### Results for Poisson's ratio, Debye temperature, bulk modulus and mean nearest-neighbour distance of crystals of space group P4mm

In the table that follows, 8 crystals of space group P4mm are listed together with their Poisson's ratio, Debye temperature, bulk modulus and mean nearest-neighbour distance, as calculated with MACE-MPA-0 in MACE.

```
crystal     Poisson's ratio  elastic Debye temperature (K)  bulk modulus (GPa)  mean nearest-neighbour distance (Å)
BaZrAl4Au4            0.367                            196                79.5                                 2.69
Ni3Ag3Sn2             0.354                            230                88.4                                 2.69
Ga2CoNi               0.352                            361               163.5                                 2.51
ZrTi2TaN4             0.316                            555               263.8                                 2.11
Na2TaNbO6             0.294                            490               134.2                                 2.06
K2Ca2BiAs             0.276                            191                23.2                                 3.19
Ti2SnPbO6             0.265                            343                67.8                                 1.98
Mn2FeNi4Pt            0.260                            418               150.6                                 2.52
```

As a rule, though not without exceptions, the crystals with the higher bulk moduli are also those with the higher Debye temperatures. Comparison of Ga2CoNi with Na2TaNbO6 shows a departure from this pattern. The bulk modulus of Ga2CoNi is higher (163.5 GPa compared with 134.2 GPa), whereas its Debye temperature is lower (361 K compared with 490 K).